## Computed values of net spin moment per atom and density of states near the Fermi level for films that contain rhodium

The following table contains calculated net spin moment per atom and density of states near the Fermi level for 10 films that contain rhodium. The calculations used r2SCAN as implemented in VASP 6.6.1. These calculations used structures relaxed in advance with PBEsol.

| crystal | crystal structure | film | net moment per atom (μB) | DOS within 0.2 eV of the Fermi level (states/eV per atom) |
|---|---|---|---|---|
| VRh2Sn(100) | I4/mmm | 6.0 Å | 0.5 | 0.85 |
| Co4Rh(110) | I4/m | 11.9 Å | 1.7 | 0.78 |
| TiFeRh2(110) | – | 8 Å, Ti at the surface | 1.0 | 0.82 |
| FeRh(110) | CsCl type | 8.4 Å | 2.2 | 0.56 |
| EuRh2As2(100) | I4/mmm | 4.0 Å | 1.4 | 1.08 |
| CoNi2Cu2Rh(100) | – | 12 Å, Rh at the surface | 0.6 | 0.83 |
| Nb3V2Rh5(101) | – | 11 Å, V at the surface | 0.4 | 0.77 |
| MnRh2Ge(110) | Heusler | 4.3 Å | 1.2 | 0.53 |
| CoRh(11-20) | R-3m | 7.8 Å | 1.4 | 1.04 |
| MnRh2Sn(110) | Heusler | 6.6 Å | 1.2 | 0.51 |

For these crystals, the density of states near the Fermi level and the net spin moment per atom appear unrelated.